**Defect formation energy and gap between filled and empty levels calculated for point defects in crystals that contain selenium**

PBE calculations with GPAW 26.7.0 were performed for 8 point defects in crystals that contain selenium, and the resulting defect formation energy and gap between filled and empty levels are given in the table.

| crystal | crystal structure | defect | defect formation energy (eV) | gap between filled and empty levels (eV) |
|---|---|---|---|---|
| HfTeSe | – | Hf vacancy, sheet, cell of 35 atoms | 5.0 | 0.03 |
| Ga2SeS | – | Se vacancy, sheet, cell of 35 atoms | 2.4 | 0.98 |
| Bi2Sb2Te2SeS3 | – | S-on-Sb antisite (3-fold site), sheet, cell of 20 atoms | 1.2 | 0.00 |
| SnSe2 | – | Sn-on-Se antisite, sheet, cell of 36 atoms | 1.8 | 0.26 |
| Pb4TeSeS2 | R3m | Pb vacancy (next to 6 S), cell of 31 atoms | 2.2 | 0.00 |
| Ag4SeS | Amm2 | Ag-on-Se antisite, cell of 24 atoms | 2.0 | 0.00 |
| Mg4TeSeS2 | P3m1 | Se-on-Te antisite, cell of 32 atoms | -1.0 | 1.53 |
| Zn4CdSeS4 | R3m | Zn vacancy (site 1 of 4), cell of 29 atoms | 3.4 | 0.00 |

Within this table, the gap between filled and empty levels shows no systematic dependence on the defect formation energy.